# Films that contain phosphorus: electron affinity, ionisation energy and band gap

Each row of the table is one of 6 films that contain phosphorus. The columns give the electron affinity, ionisation energy and band gap. All entries were obtained with LDA in SIESTA. Structures were not relaxed in this step. They had been relaxed beforehand with r2SCAN.

\begin{tabular}{lrrrrr}
\hline
crystal & crystal structure & film & electron affinity (eV) & ionisation energy (eV) & band gap (eV) \\
\hline
GaIn2AsP2(010) & Cc & 6.2 Å & 4.8 & 5.34 & 0.5 \\
In2AsP(11-20) & R3m & 6.3 Å & 4.7 & 5.22 & 0.6 \\
GaP(11-20) & wurtzite & 7.7 Å & 3.9 & 5.57 & 1.7 \\
Ba2Sr2P2O(100) & I4/mmm & 9.6 Å & 0.6 & 1.73 & 1.2 \\
Al5SbAs3P(11-20) & R3m & 4.0 Å & 3.7 & 5.65 & 2.0 \\
AlGaPN(11-20) & P3m1 & 3.5 Å & 3.3 & 5.67 & 2.4 \\
\hline
\end{tabular}

Where the band gap is larger, the ionisation energy is mostly higher too. Compare Ba2Sr2P2O(100) with GaIn2AsP2(010). Ba2Sr2P2O(100) has the larger band gap of the two, 1.2 eV against 0.5 eV. Its ionisation energy is still lower, 1.73 eV against 5.34 eV. This pair is an exception. Split the table into the 3 crystals that contain gallium and the others. The mean ionisation energy is 5.53 eV in the first group. It is 4.20 eV in the second.